For 12 crystals that contain cadmium, the mean nearest-neighbour distance, elastic constant C44 and Debye temperature were calculated with MACE-MPA-0 using MACE 0.3.16, and the results are collected below.

```
crystal             mean nearest-neighbour distance (Å)  C44 (GPa)  elastic Debye temperature (K)
CdSnO3 (R3c)                                     2.1057      66.47                          432.6
SrCdSn2O6 (R3)                                   2.1391      34.38                          369.6
CdRe3Ge2 (P6/mmm)                                2.6287      39.98                          268.9
MnCd2Cu (P4/mmm)                                 2.8142      58.22                          251.6
Mg3Cd2Te2Se3 (R3m)                               2.6864      11.82                          194.0
BeCdPb2As4 (I-42m)                               2.4446      22.41                          179.9
ZnCdHgSe3 (P3m1)                                 2.5943      12.49                          171.3
Cd3Hg3SeS5 (P3m1)                                2.5946      12.12                          170.8
CdSnPb2Se4 (R3m)                                 3.0026      21.93                          168.8
Cd3Te2S (I-4m2)                                  2.7415      18.66                          165.5
CdHg2Se3 (P3m1)                                  2.7095      11.16                          147.8
SrCd2Bi2 (P-3m1)                                 3.0880       2.91                          103.9
```

The Debye temperature is usually lower where the mean nearest-neighbour distance is larger. Compared with Cd3Hg3SeS5, MnCd2Cu has a larger mean nearest-neighbour distance (2.8142 Å versus 2.5946 Å) and yet a higher Debye temperature (251.6 K versus 170.8 K).

The comparison of CdRe3Ge2 with BeCdPb2As4 also runs against the tendency. CdRe3Ge2 has a larger mean nearest-neighbour distance, 2.6287 Å compared with 2.4446 Å, while its Debye temperature, 268.9 K, is higher than that of BeCdPb2As4, 179.9 K. The mean nearest-neighbour distance is largest for SrCd2Bi2, at 3.0880 Å, and smallest for CdSnO3, at 2.1057 Å.